**Volume per atom and formation energy of crystals that contain selenium**

For 16 crystals that contain selenium, the volume per atom and formation energy were calculated with LDA. The calculations were run in CP2K, and the results are collected in the table.

| crystal | structure | volume per atom (Å³) | formation energy (eV/atom) |
|---|---|---|---|
| Bi2Sb4Te5Se | P3m1 | 30.9 | −0.143 |
| YInTeSe | R3m | 28.6 | −1.162 |
| InSbTe2Se | C2/m | 28.6 | −0.251 |
| Cs2TiAg2Se4 | P4_2/mcm | 28.2 | −0.961 |
| Rb2GaInSe4 | I-42m | 27.4 | −0.927 |
| Sn3Se2S | Immm | 24.8 | −0.410 |
| GeSn2Se4 | C2/m | 24.7 | −0.264 |
| GaSe | P6_3mc | 23.7 | −0.567 |
| SnSeS | P3m1 | 23.0 | −0.397 |
| MgAlGa3CdSe8 | R3m | 22.4 | −0.631 |
| As2Se3 | R-3m | 21.8 | −0.136 |
| TiSnSe2S2 | C2/m | 21.4 | −0.802 |
| GeSe | rock salt | 21.0 | −0.218 |
| Zn2SeS | P3m1 | 20.2 | −0.798 |
| Mg4Se3S | Pm-3m | 19.5 | −1.280 |
| Mo3Se5S | Cm | 19.2 | −0.751 |

When the volume per atom and the formation energy are compared across the table, no consistent relation is found. The highest formation energy in the table is found for As2Se3 (−0.136 eV/atom), the lowest for Mg4Se3S (−1.280 eV/atom). Slightly smaller volumes than measured are typical for LDA, so the densities listed here are likely slightly too high. Calculations of this kind do not show whether all of these crystals can be made. Some of them exist only on paper.